The table lists the band gap, electron affinity and ionisation energy of 11 films that contain cadmium, calculated with PBE in GPAW. The atomic positions and cell shapes come from an earlier relaxation with PBEsol.

\begin{tabular}{lrrrrr}
\hline
crystal & crystal structure & film & band gap (eV) & electron affinity (eV) & ionisation energy (eV) \\
\hline
CdSnAs2(110) & I-42d & 4.3 Å & 1.08 & 4.1 & 5.230 \\
Cd2HgTe2Se(11-20) & P3m1 & 9.0 Å & 1.14 & 4.1 & 5.197 \\
Cd4HgTe5(100) & Imm2 & 6.9 Å & 1.43 & 3.7 & 5.105 \\
CdTe(110) & zinc blende & 9.2 Å & 1.55 & 3.7 & 5.248 \\
CdS(110) & zinc blende & 10.3 Å & 1.60 & 4.3 & 5.936 \\
ZnCdTeSe(11-20) & P3m1 & 6.4 Å & 1.95 & 3.6 & 5.580 \\
Cd2As2O7(110) & C2/m & 5.5 Å & 1.99 & 5.3 & 7.296 \\
CdZnS2(11-20) & R3m & 7.9 Å & 2.09 & 4.0 & 6.075 \\
Zn2Cd2TeS3(11-20) & – & 8 Å, Te at the surface & 2.21 & 3.6 & 5.808 \\
Cd2PI(11-20) & P3m1 & 4.3 Å & 2.37 & 3.2 & 5.551 \\
CdSO4(100) & Pmn2\_1 & 13.0 Å & 2.92 & 4.5 & 7.456 \\
\hline
\end{tabular}

A higher ionisation energy mostly goes with a larger band gap in these crystals. The trend does not hold for CdS(110) relative to Cd2PI(11-20): ionisation energy 5.936 eV against 5.551 eV, band gap 1.60 eV against 2.37 eV. The crystal with the higher ionisation energy thus has the smaller band gap. For the 4 members that contain sulfur, the mean band gap is 2.21 eV. For all other members it is 1.64 eV.